# Computed distance to the site's neighbours and change in volume per atom for bismuth-doped crystals

For 10 bismuth-doped crystals, the table gives the distance to the site's neighbours and change in volume per atom. These are calculated values, obtained with r2SCAN in the unnamed code.

| crystal | crystal structure | defect | mean distance to neighbours (Å) | change in volume (%) |
|---|---|---|---|---|
| AgInTe2 | I-42d | Bi-doped, cell of 32 atoms | 2.90 | 0.328 |
| Ti2Sn | P6_3/mmc | Bi-doped, cell of 36 atoms | 2.96 | 0.515 |
| Ca3SiO | Imma | Bi-doped, cell of 40 atoms | 3.42 | 0.849 |
| CdSnAs2 | P-4m2 | Bi-doped, cell of 32 atoms | 2.88 | 1.919 |
| Nb2N | P-31m | Bi-doped, cell of 27 atoms | 2.48 | 2.362 |
| Ge | diamond | Bi-doped, cell of 32 atoms | 2.72 | 3.137 |
| Mg2ZnO3 | P-3m1 | Bi-doped, cell of 48 atoms | 2.30 | 5.068 |
| MgZnGe2O6 | R3 | Bi-doped, cell of 40 atoms | 2.23 | 5.432 |
| RuSe2 | Pa-3 | Bi-doped, cell of 24 atoms | 2.81 | 6.697 |
| TiH2 | fluorite | Bi-doped, cell of 24 atoms | 2.48 | 9.370 |

Crystals with a larger change in volume per atom mostly have a smaller distance to the site's neighbours, though the trend is not strict. The trend does not hold for Bi-doped RuSe2 and Bi-doped Nb2N. With 6.697 % against 2.362 %, Bi-doped RuSe2 has the larger change in volume per atom, and still its distance to the site's neighbours, at 2.81 Å, is larger than that of Bi-doped Nb2N, at 2.48 Å. Of all the crystals listed, Bi-doped Ca3SiO has the largest distance to the site's neighbours (3.42 Å) and Bi-doped MgZnGe2O6 the smallest (2.23 Å).